Calculated formation energies of crystals that contain ruthenium

Using VASP with RPA@r2SCAN, we computed formation energies for 13 crystals that contain ruthenium. The values follow. These calculations use structures relaxed with r2SCAN. The mean atomic mass is not a calculated result but follows from the formula.

\begin{tabular}{lrrr}
\hline
crystal & structure & mean atomic mass (u) & formation energy (eV/atom) \\
\hline
HfInIrRu & F-43m & 146.65 & -0.6815 \\
Al4Ni3Ru & P4/mmm & 48.13 & -0.6509 \\
TaRuAs & half-Heusler & 118.98 & -0.4829 \\
Al4Co2AgRu & I4/mmm & 54.34 & -0.4139 \\
HfTlIrRu & F-43m & 169.04 & -0.3584 \\
Ta2RuW & Heusler & 161.70 & -0.3018 \\
RuB2 & P6\_3/mmc & 40.90 & -0.2460 \\
Ta3Ru & Fm-3m & 160.98 & -0.2215 \\
IrRu & C2/m & 146.64 & -0.0547 \\
Pt3Ru & Cu3Au type & 171.58 & 0.0535 \\
NbRu4Mo & C2/m & 98.86 & 0.1145 \\
Pd3Ru & Cu3Au type & 105.08 & 0.1828 \\
Ni3Ru & Cu3Au type & 69.29 & 0.1900 \\
\hline
\end{tabular}

Of all entries, Ni3Ru has the highest formation energy, at 0.1900 eV/atom, and HfInIrRu the lowest, at -0.6815 eV/atom. The formation energy and the mean atomic mass show no clear relation in this table.